### Calculated mean nearest-neighbour distance, density and band gap for crystals that contain selenium

For 7 crystals that contain selenium, the mean nearest-neighbour distance, density and band gap were calculated with PW91. The calculations were done in ABINIT. The table shows the results.

| crystal | mean nearest-neighbour distance (Å) | density (g/cm³) | band gap (eV) |
|---|---|---|---|
| BaSe (rock salt) | 3.321 | 4.9 | 2.024 |
| ZnCdSe2 (R3m) | 2.530 | 5.3 | 0.576 |
| Zn2TeSe (P3m1) | 2.533 | 5.3 | 0.418 |
| Zn2TeSe (P-4m2) | 2.549 | 5.3 | 0.835 |
| ZnHgSe2 (R3m) | 2.540 | 6.5 | 0.000 |
| Pb2SeS (P4/mmm) | 3.050 | 7.7 | 0.351 |
| PbSe (rock salt) | 3.101 | 8.0 | 0.424 |

Among these crystals, the density is highest for PbSe, with 8.0 g/cm³. It is lowest for BaSe, with 4.9 g/cm³. In most cases, a larger band gap goes with a lower density. One exception can be seen when PbSe is compared with ZnHgSe2. PbSe has the larger band gap, 0.424 eV against 0.000 eV. But its density is higher, 8.0 g/cm³ against 6.5 g/cm³. A similar band gap does not mean a similar density. Zn2TeSe (P3m1) and PbSe show this with a band gap of 0.418 eV and 0.424 eV, but a density of 5.3 g/cm³ and 8.0 g/cm³.